Below are 12 crystals that contain sulfur with their elastic constant C13, bulk modulus and elastic constant C11. All values were calculated in GPAW at the PBE+D3(BJ) level.

| crystal | C13 (GPa) | bulk modulus (GPa) | C11 (GPa) |
|---|---|---|---|
| Mo3SnS8 (P-6m2) | 11.45 | 56 | 198.10 |
| HfMoS4 (P-6m2) | 9.29 | 53 | 170.56 |
| Al2S3 (P-3m1) | 10.76 | 48 | 166.28 |
| Ga2S3 (P-3m1) | 14.09 | 47 | 152.99 |
| In2S3 (P-3m1) | 16.02 | 39 | 111.82 |
| Zr2Se3S (P3m1) | 10.01 | 38 | 120.76 |
| GaS (P6_3/mmc) | 10.73 | 35 | 109.87 |
| Al2SeS (P6_3mc) | 9.76 | 33 | 101.18 |
| Al2SeS (P3m1) | 10.05 | 32 | 101.62 |
| GaInSeS (P-6m2) | 12.06 | 31 | 80.90 |
| GaIn5Se5S (P3m1) | 14.50 | 29 | 70.43 |
| Ga4Te3S (P3m1) | 11.93 | 29 | 77.17 |

- Replacing one element by the next one down its group lowers the bulk modulus each time: Al2S3 48 GPa, Ga2S3 47 GPa, In2S3 39 GPa.
- Where the bulk modulus is higher, the elastic constant C11 tends to be higher as well.
- In2S3 goes against this: its bulk modulus is higher than that of Zr2Se3S (39 GPa against 38 GPa), yet its elastic constant C11 of 111.82 GPa is lower than the 120.76 GPa of Zr2Se3S.